A table of Fermi velocity, transverse speed of sound, longitudinal speed of sound and density of states near the Fermi level for crystals of two elements

This table brings together 6 crystals of two elements and their Fermi velocity, transverse speed of sound, longitudinal speed of sound and density of states near the Fermi level. The numbers come from PBE+D3(BJ) calculations run in the unnamed code.

```json
[
  {"crystal": "PtPb2 (P-3m1)", "mean Fermi velocity (×10⁵ m/s)": 9.68, "transverse speed of sound (km/s)": 1.02, "longitudinal speed of sound (km/s)": 2.3, "DOS within 0.2 eV of the Fermi level (states/eV per atom)": 0.457},
  {"crystal": "PtSn2 (P-3m1)", "mean Fermi velocity (×10⁵ m/s)": 9.52, "transverse speed of sound (km/s)": 1.43, "longitudinal speed of sound (km/s)": 3.0, "DOS within 0.2 eV of the Fermi level (states/eV per atom)": 0.453},
  {"crystal": "PdBi2 (I4/mmm)", "mean Fermi velocity (×10⁵ m/s)": 9.04, "transverse speed of sound (km/s)": 1.37, "longitudinal speed of sound (km/s)": 2.9, "DOS within 0.2 eV of the Fermi level (states/eV per atom)": 0.395},
  {"crystal": "InSe (rock salt)", "mean Fermi velocity (×10⁵ m/s)": 8.49, "transverse speed of sound (km/s)": 1.62, "longitudinal speed of sound (km/s)": 3.5, "DOS within 0.2 eV of the Fermi level (states/eV per atom)": 0.493},
  {"crystal": "PdRu3 (Cu3Au type)", "mean Fermi velocity (×10⁵ m/s)": 5.11, "transverse speed of sound (km/s)": 3.75, "longitudinal speed of sound (km/s)": 6.5, "DOS within 0.2 eV of the Fermi level (states/eV per atom)": 1.187},
  {"crystal": "AgRu3 (Cu3Au type)", "mean Fermi velocity (×10⁵ m/s)": 3.58, "transverse speed of sound (km/s)": 3.16, "longitudinal speed of sound (km/s)": 5.8, "DOS within 0.2 eV of the Fermi level (states/eV per atom)": 1.385}
]
```

No crystal here goes above the transverse speed of sound of PdRu3, which is 3.75 km/s, or below that of PtPb2, which is 1.02 km/s. Every crystal holds the same place whether we order the table by transverse speed of sound or by longitudinal speed of sound.